**Table of work function and density of states near the Fermi level for sheets that contain tellurium**

The table below lists the work function and density of states near the Fermi level of 15 sheets that contain tellurium, calculated with LDA in SIESTA 5.4.2. These calculations start from structures that had already been relaxed with PBE+D3(BJ).

```
crystal	form	work function (eV)	DOS within 0.2 eV of the Fermi level (states/eV per atom)
HfTaTe2S2	single layer	4.89	0.5
WMoTe4	single layer	4.66	0.2
Ti2PTe2	single layer	5.13	0.5
Hf3Te2Se3S	single layer	5.28	0.2
Ge2P2Te	2 layers	5.09	0.4
TaGaTe4	3 layers	5.10	0.5
ZrHfTe2S2	2 layers	4.99	0.2
ZrTe2	4 layers	5.10	0.3
SiTe2	single layer	4.89	0.4
WTe2	2 layers	4.64	0.2
MoTeSe	5 layers	4.94	0.4
WMoTe2S2	2 layers	5.14	0.3
TaTe2	2 layers	5.20	0.9
ZrTeSe	single layer	5.13	0.3
HfTeS	4 layers	4.97	0.2
```

The largest work function in the table belongs to Hf3Te2Se3S, at 5.28 eV, and the smallest to WTe2, at 4.64 eV. No clear trend links the density of states near the Fermi level to the work function across this set. Averaged over the 3 crystals that contain tungsten, the work function is 4.81 eV. The remaining crystals average 5.06 eV.